# Calculation of densities of states near the Fermi level for crystals that contain silicon

For 9 crystals that contain silicon, the densities of states near the Fermi level were calculated with PBEsol using Quantum ESPRESSO, and the values are given below. Prior to these calculations, all structures were relaxed with PBE. Unlike the other columns, the mean atomic mass follows directly from the formula.

```
crystal        structure  mean atomic mass (u)  DOS within 0.2 eV of the Fermi level (states/eV per atom)
CoNiSi2           P4/mmm                    43                                                      0.570
Zr3CoNi2Si3         P3m1                    59                                                      0.564
TiNbW2Si4           Pmm2                    78                                                      0.462
PdSi2           P6_3/mmc                    54                                                      0.433
TiPdSi2           P2_1/m                    53                                                      0.355
TaMoSi2Ge2          Amm2                    80                                                      0.294
PdSi                Pnma                    67                                                      0.255
Si3Pb               P3m1                    73                                                      0.191
SiPb         zinc blende                   118                                                      0.122
```

- The density of states near the Fermi level ranges from 0.122 states/eV per atom for SiPb to 0.570 states/eV per atom for CoNiSi2.
- A tendency is seen for the mean atomic mass to fall as the density of states near the Fermi level rises: a higher density of states near the Fermi level mostly goes with a lower mean atomic mass.
- An exception is found in Zr3CoNi2Si3 and TiPdSi2: the density of states near the Fermi level of Zr3CoNi2Si3 is higher (0.564 states/eV per atom against 0.355 states/eV per atom), yet its mean atomic mass is higher (59 u against 53 u).

Some of these crystals exist only on paper, and calculations of this kind do not show whether all of them can be made.